### Computed formation energy, density and lattice parameter a of selected crystals with the cubic Laves structure that contain bismuth

The following entries cover 6 crystals with the cubic Laves structure that contain bismuth. Their formation energy, density and lattice parameter a are calculated values, obtained with PBE in VASP.

```
crystal,formation energy (eV/atom),density (g/cm³),a (Å)
KBi2,-0.29,6.824,9.6183
In2Bi,0.14,8.171,8.9339
Hg2Bi,0.21,12.362,8.6875
Cd2Bi,0.10,9.211,8.5528
Au2Bi,-0.06,15.172,8.0820
Li2Bi,-0.20,5.795,7.9940
```

The lattice parameter a ranges from 7.9940 Å for Li2Bi to 9.6183 Å for KBi2. Across the table, the density does not follow the lattice parameter a in any evident way.

Calculations with PBE generally overestimate volumes by a small margin, so the densities are slightly underestimated.